Calculated change in volume per atom, distance to the site's neighbours and maximum gap near the Fermi level of calcium-doped crystals

We calculate change in volume per atom, distance to the site's neighbours and maximum gap near the Fermi level for 8 calcium-doped crystals with PBEsol, using the unnamed plane-wave code, and list them below.

| crystal | crystal structure | defect | change in volume (%) | mean distance to neighbours (Å) | max. gap near the Fermi level (eV) |
|---|---|---|---|---|---|
| ZrO2 | P2_1/c | Ca-doped, cell of 24 atoms | 2.30 | 2.319 | 3.5 |
| LiNbO3 | R3c | Ca-doped, cell of 40 atoms | 3.14 | 2.356 | 2.9 |
| Gd2O3 | Ia-3 | Ca-doped, cell of 40 atoms | -0.33 | 2.366 | 2.8 |
| SrSiO3 | cubic perovskite | Ca-doped, cell of 40 atoms | -0.80 | 2.549 | 3.1 |
| SrTiO3 | I4/mcm | Ca-doped, cell of 40 atoms | -0.70 | 2.724 | 2.0 |
| ZnTe | wurtzite | Ca-doped, cell of 36 atoms | 2.61 | 2.947 | 1.2 |
| MgTe | R3m | Ca-doped, cell of 42 atoms | 1.24 | 2.998 | 2.4 |
| PbTe | rock salt | Ca-doped, cell of 32 atoms | -0.19 | 3.191 | 0.7 |

The maximum gap near the Fermi level ranges from 0.7 eV for Ca-doped PbTe to 3.5 eV for Ca-doped ZrO2. Across the table, maximum gaps near the Fermi level and distances to the site's neighbours mostly move in opposite directions. Exceptions exist, among them Ca-doped SrSiO3 and Ca-doped LiNbO3. The maximum gap near the Fermi level of Ca-doped SrSiO3 is larger (3.1 eV versus 2.9 eV), while its distance to the site's neighbours is larger (2.549 Å versus 2.356 Å).